# Computed refractive index and lattice parameter a for crystals of space group R-3c

The table lists the refractive index and lattice parameter a of 9 crystals of space group R-3c, calculated with PBEsol in Quantum ESPRESSO 7.5.

```
crystal	long-wavelength refractive index	a (Å)
AgNO3	2.02	5.10
InBO3	1.93	4.84
GaF3	1.53	4.98
CsSrF3	1.52	6.70
InF3	1.52	5.41
LiNbO3	2.53	5.18
GaBO3	1.93	4.59
CdCO3	1.85	4.95
AlF3	1.41	4.98
```

Of the crystals listed, LiNbO3 has the highest refractive index (2.53) and AlF3 the lowest (1.41). Within this set, knowing the refractive index of a crystal says little about its lattice parameter a. For GaF3 and CsSrF3, the refractive index is 1.53 and 1.52, nearly the same, whereas the lattice parameter a is 4.98 Å and 6.70 Å. Crystals that contain oxygen, 5 in this table, reach a mean refractive index of 2.05. The remaining crystals have a mean of 1.50. The series AlF3 1.41, GaF3 1.53, InF3 1.52 differs in one element only, taken down its group, but the refractive index shows no consistent direction.